**Worked example: minimum direct gaps of crystals of space group C2/m**

The minimum direct gaps of 9 crystals of space group C2/m were calculated with LDA. The program was FLEUR MaX-R8.1. The results are in the table. Before these calculations, the structures had been relaxed with PBE+D3(BJ). The mean atomic mass needs no calculation of the crystal. The formula is enough.

| crystal | mean atomic mass (u) | minimum direct gap (eV) |
|---|---|---|
| ScAuBr4 | 93.59 | 0.697 |
| GaCuCl4 | 45.84 | 0.731 |
| ScAuCl4 | 63.95 | 1.037 |
| AsPTe3 | 97.74 | 0.253 |
| AsPSe3 | 68.56 | 0.306 |
| CuAsBr4 | 76.35 | 0.236 |
| LiGaCl4 | 36.41 | 2.998 |
| AlCuI4 | 99.69 | 0.648 |
| YCl3 | 48.81 | 4.404 |

The minimum direct gap and the mean atomic mass mostly move in opposite ways. A crystal with a larger minimum direct gap usually has a lower mean atomic mass. The trend fails for AlCuI4 and CuAsBr4. Their minimum direct gap values are 0.648 eV and 0.236 eV. Their mean atomic mass values are 99.69 u and 76.35 u. The mean atomic mass of AlCuI4 is higher, although its minimum direct gap is larger. Compare ScAuBr4 and AsPSe3 as well. The minimum direct gap is 0.697 eV for ScAuBr4 and 0.306 eV for AsPSe3. The larger minimum direct gap thus belongs to ScAuBr4. Even so, the mean atomic mass of ScAuBr4 (93.59 u) is higher than that of AsPSe3 (68.56 u). 4 crystals in the table contain chlorine. Their mean minimum direct gap is 2.292 eV. The other crystals have a mean minimum direct gap of 0.428 eV.